**Calculated band gap and lattice parameter a for crystals of space group I-4 that contain sulfur**

Below you will find 7 crystals of space group I-4 that contain sulfur, each with its band gap and lattice parameter a as calculated in Quantum ESPRESSO with LDA.

| crystal | band gap (eV) | a (Å) |
|---|---|---|
| ZnAlCdAgS4 | 1.480 | 5.5541 |
| In2CdS4 | 1.308 | 5.5426 |
| AlGaHgS4 | 1.744 | 5.4430 |
| Al2CdS4 | 2.859 | 5.4380 |
| Ga2HgS4 | 1.562 | 5.4307 |
| Al2HgS4 | 2.133 | 5.4276 |
| Ga2CdS4 | 2.136 | 5.4244 |

As a rough guide, the crystals whose lattice parameter a is larger are mostly the ones whose band gap is smaller. The tendency does not hold for Al2CdS4 and Al2HgS4. Although Al2CdS4 has a larger lattice parameter a (5.4380 Å against 5.4276 Å), its band gap (2.859 eV) is larger than that of Al2HgS4 (2.133 eV).